Computed formation energy, net spin moment per atom and volume per atom for crystals that contain copper

Using PBE+U in VASP, we computed the formation energy, net spin moment per atom and volume per atom of 11 crystals that contain copper. The table summarizes what came out. Unlike the other columns, the mean atomic mass needs no calculation, since the formula alone determines it.

```
crystal      structure  formation energy (eV/atom)  net moment per atom (μB)  mean atomic mass (u)  volume per atom (Å³)
EuMg2Cu9      P6_3/mmc                      -0.118                       0.0                    64                  15.3
V2Cr2Cu2O11       C2/m                      -1.721                       0.1                    30                  12.2
EuCuP2            Pnma                      -0.634                       0.0                    69                  19.3
NaFeCuO2          Pnma                      -1.318                       0.8                    35                  12.6
GdInCu5           Pnma                      -0.207                       1.1                    84                  16.0
FeCu2F4         P4_122                      -1.739                       0.0                    37                  14.6
EuCdNi2Cu3        Pnma                      -0.102                       0.0                    82                  15.9
CrCuGeO4        P6_222                      -1.581                       0.4                    36                  16.9
Hf2MnCu2F14         P1                      -3.227                       0.4                    42                  13.8
Ni2CuP2O8       P2_1/c                      -2.046                       0.2                    29                  11.3
NaNiCuO2          Pnma                      -0.940                       0.4                    35                  12.6
```

Sorting by mean atomic mass and by volume per atom gives broadly similar orders, since crystals with a higher mean atomic mass tend to have a larger volume per atom. When EuMg2Cu9 and CrCuGeO4 are compared, the tendency is reversed: EuMg2Cu9 has the higher mean atomic mass, 64 u against 36 u, yet its volume per atom is smaller, 15.3 Å³ against 16.9 Å³. GdInCu5 and EuCuP2 are a further exception. The mean atomic mass is higher for GdInCu5 (84 u) than for EuCuP2 (69 u), but the volume per atom does not follow, since 16.0 Å³ for GdInCu5 is smaller than 19.3 Å³ for EuCuP2. The 3 crystals that contain europium have a mean volume per atom of 16.8 Å³. The others average 13.8 Å³.